The table below covers 13 point defects in crystals that contain oxygen. For each one it gives the maximum gap near the Fermi level, change in volume per atom and substitution energy as I computed them with HSE06 in the unnamed code.

| crystal | crystal structure | defect | max. gap near the Fermi level (eV) | change in volume (%) | substitution energy (eV) |
|---|---|---|---|---|---|
| Ta2O5 | Cmmm | Ru-doped, cell of 28 atoms | 2.062 | -1.139 | 8.09 |
| Y2O3 | C2/m | Lu-doped, cell of 30 atoms | 5.627 | -0.444 | 0.17 |
| LiNbO3 | R3c | Se-doped, cell of 40 atoms | 2.133 | 0.166 | 9.08 |
| GeO2 | P3_121 | P-doped, cell of 27 atoms | 5.043 | 0.317 | 0.49 |
| Sr4SnO6 | R-3c | Pb-doped, cell of 44 atoms | 4.191 | 0.918 | 2.84 |
| Sr2SnO4 | Cmce | In-doped, cell of 28 atoms | 3.735 | 1.073 | 3.09 |
| TaNO | C2/m | Bi-doped, cell of 48 atoms | 2.482 | 1.203 | 7.79 |
| Mg3Nb6O11 | P-3m1 | As-doped, cell of 40 atoms | 0.298 | 3.506 | 6.24 |
| ZnAl2O4 | spinel | S-doped, cell of 28 atoms | 4.522 | 4.666 | 4.79 |
| Na3InP2O8 | C2/m | Se-doped, cell of 42 atoms | 4.505 | 4.814 | 4.04 |
| TiO2 | I4_1/amd | Gd-doped, cell of 30 atoms | 2.585 | 5.683 | 3.44 |
| Li2O | Pnma | Cd-doped, cell of 48 atoms | 3.614 | 6.615 | 5.16 |
| MgWO4 | P2/c | Se-doped, cell of 24 atoms | 2.962 | 12.874 | 5.18 |

In general, the substitution energy goes down as the maximum gap near the Fermi level goes up. Where the maximum gap near the Fermi level is larger, the substitution energy tends to be lower. It doesn't hold for every pair. For S-doped ZnAl2O4 I get a maximum gap near the Fermi level of 4.522 eV and a substitution energy of 4.79 eV, for In-doped Sr2SnO4 a maximum gap near the Fermi level of 3.735 eV and a substitution energy of 3.09 eV, so S-doped ZnAl2O4 has the larger maximum gap near the Fermi level but its substitution energy is higher. Of all the entries, Se-doped LiNbO3 comes out with the highest substitution energy (9.08 eV), while the lowest substitution energy belongs to Lu-doped Y2O3 (0.17 eV).

The defect energies are for neutral defects, with atoms exchanged with the pure elements.